**Crystals of the CsCl type: calculated formation energy, lattice parameter a and bulk modulus**

The table below lists the formation energy, lattice parameter a and bulk modulus of 11 crystals of the CsCl type, all calculated with MACE-MPA-0 in MACE.

| crystal | formation energy (eV/atom) | a (Å) | bulk modulus (GPa) |
|---|---|---|---|
| ScPd | −0.9005 | 3.314 | 99.49 |
| ZrRh | −0.7626 | 3.304 | 160.15 |
| MgPd | −0.7398 | 3.179 | 87.48 |
| AlNi | −0.6593 | 2.885 | 170.96 |
| HfCo | −0.3914 | 3.148 | 145.31 |
| GaNi | −0.3681 | 2.918 | 154.36 |
| GaCo | −0.2938 | 2.882 | 177.84 |
| LiAg | −0.2262 | 3.181 | 39.58 |
| LaMg | −0.1169 | 3.965 | 38.37 |
| HfCu | −0.1017 | 3.231 | 120.61 |
| InNi | −0.0968 | 3.148 | 117.85 |

There is a general tendency for the lattice parameter a to be smaller where the bulk modulus is higher. A counterexample is provided by ZrRh and InNi. With a bulk modulus of 160.15 GPa, ZrRh lies above InNi at 117.85 GPa, but its lattice parameter a, at 3.304 Å, is larger than the 3.148 Å found for InNi. In the series AlNi 170.96 GPa, GaNi 154.36 GPa, InNi 117.85 GPa, only one element changes, moving down a group of the periodic table, and the bulk modulus falls at every step.